Calculated density of states near the Fermi level, maximum atomic spin moment, volume per atom and degree of spin polarisation near the Fermi level of crystals of space group I4/m that contain oxygen

We calculated the density of states near the Fermi level, maximum atomic spin moment, volume per atom and degree of spin polarisation near the Fermi level of 11 crystals of space group I4/m that contain oxygen with r2SCAN, using VASP, and the results are listed below.

```
crystal    DOS within 0.2 eV of the Fermi level (states/eV per atom)  max. spin moment of an atom (μB)  volume per atom (Å³)  degree of spin polarisation (%)
Sr2FePbO6                                                      0.027                             3.321                13.143                            22.00
Ca2LiRuO6                                                      0.317                             0.740                11.027                            98.41
Sr2MgReO6                                                      0.338                             0.815                12.306                            99.44
La2ScRuO6                                                      0.127                             0.816                12.776                            99.56
Sr2NbRuO6                                                      0.305                             0.800                12.599                            99.81
La2AlRuO6                                                      0.338                             0.758                11.679                            99.83
La2GaRuO6                                                      0.368                             0.776                12.146                            99.99
Sr2CaRuO6                                                      0.313                             1.415                13.633                            99.99
Sr2HfRuO6                                                      0.286                             1.450                12.863                           100.00
TiRuPb2O6                                                      0.244                             1.417                12.283                           100.00
La2InRuO6                                                      0.439                             0.806                13.230                           100.00
```

The largest volume per atom in the table belongs to Sr2CaRuO6 (13.633 Å³). The smallest volume per atom belongs to Ca2LiRuO6 (11.027 Å³). Crystals with a larger maximum atomic spin moment tend to have a larger volume per atom as well, though not in every case. Not every pair follows this. For TiRuPb2O6 the maximum atomic spin moment is 1.417 μB and the volume per atom is 12.283 Å³. For La2InRuO6 they are 0.806 μB and 13.230 Å³. So the larger maximum atomic spin moment here comes with the smaller volume per atom. Sr2FePbO6 is also an exception when compared with Sr2CaRuO6. Its maximum atomic spin moment is larger, 3.321 μB compared with 1.415 μB, while its volume per atom is smaller, 13.143 Å³ compared with 13.633 Å³. Replacing one element by the next heavier member of its group raises the volume per atom at each step: La2AlRuO6 11.679 Å³, La2GaRuO6 12.146 Å³, La2InRuO6 13.230 Å³. Averaged over the 5 crystals that contain strontium, the volume per atom is 12.909 Å³, compared with 12.190 Å³ for the rest.